**Calculated change in volume per atom, distance to the site's neighbours and substitution energy for point defects in crystals that contain copper**

For 9 point defects in crystals that contain copper the table gives change in volume per atom, distance to the site's neighbours and substitution energy. The numbers were calculated with MACE-MPA-0+D3(BJ), run in MACE 0.3.16.

| crystal | crystal structure | defect | change in volume (%) | mean distance to neighbours (Å) | substitution energy (eV) |
|---|---|---|---|---|---|
| CdCuAgSiTe4 | I-4 | Ga-doped, cell of 40 atoms | -0.952 | 2.729 | 0.40 |
| Cu3AgO2 | R-3m | Hg-doped, cell of 24 atoms | 2.658 | 2.510 | 0.02 |
| AlCuO2 | P6_3/mmc | Se-doped, cell of 32 atoms | 4.010 | 2.422 | 5.92 |
| CuP2 | P2_1/c | Zn-doped, cell of 24 atoms | 1.348 | 2.420 | -0.04 |
| Cu2ZnSnS4 | I-4 | P-doped, cell of 32 atoms | 0.198 | 2.414 | 2.89 |
| Cu2AgPS4 | I-42m | Mn-doped, cell of 32 atoms | 1.192 | 2.362 | -0.18 |
| AlGaCu2O4 | P-3m1 | Pb-doped, cell of 32 atoms | 4.731 | 2.177 | 4.57 |
| AlInCu2O4 | C2/m | Zn-doped, cell of 32 atoms | 1.926 | 2.162 | 3.85 |
| InCuO2 | R-3m | Sc-doped, cell of 28 atoms | -1.198 | 2.139 | -4.72 |

Looking at substitution energy, the range runs from -4.72 eV for Sc-doped InCuO2 up to 5.92 eV for Se-doped AlCuO2. Sort by substitution energy and the change in volume per atom mostly climbs along, though a few crystals step out of line.

The trend fails for Ga-doped CdCuAgSiTe4 and Zn-doped CuP2. Ga-doped CdCuAgSiTe4 leads in substitution energy, 0.40 eV to -0.04 eV, and yet its change in volume per atom of -0.952 % is smaller than the 1.348 % of Zn-doped CuP2. The mean substitution energy is 4.78 eV for the 3 crystals that contain aluminium and -0.27 eV for all the others. All defects here are neutral. Their energies are for atoms exchanged with the pure elements.